**Calculated band gap, mean nearest-neighbour distance and effective hole mass of crystals of two elements**

In this experiment the band gap, mean nearest-neighbour distance and effective hole mass of 6 crystals of two elements were computed with rev-vdW-DF2, and VASP was used for all runs. The table collects the results.

| crystal | band gap (eV) | mean nearest-neighbour distance (Å) | hole mass (mₑ) |
|---|---|---|---|
| ZnI2 (R-3m) | 1.48 | 2.85 | 0.675 |
| PbS (Cmcm) | 1.06 | 2.71 | 0.204 |
| Sb2Se3 (Pnma) | 0.78 | 2.70 | 0.438 |
| GeS (Cmcm) | 0.42 | 2.39 | 0.133 |
| SiP (Cmc2_1) | 1.11 | 2.28 | 0.714 |
| GeO (Cmc2_1) | 1.81 | 1.96 | 1.173 |

The band gap and the effective hole mass move mostly in the same direction: a larger band gap usually goes with a larger effective hole mass. ZnI2 and SiP go against this tendency: ZnI2 has the larger band gap (1.48 eV against 1.11 eV), yet its effective hole mass is smaller, 0.675 mₑ against 0.714 mₑ. Of all crystals in the table, GeO has the largest band gap, at 1.81 eV, and GeS the smallest, at 0.42 eV.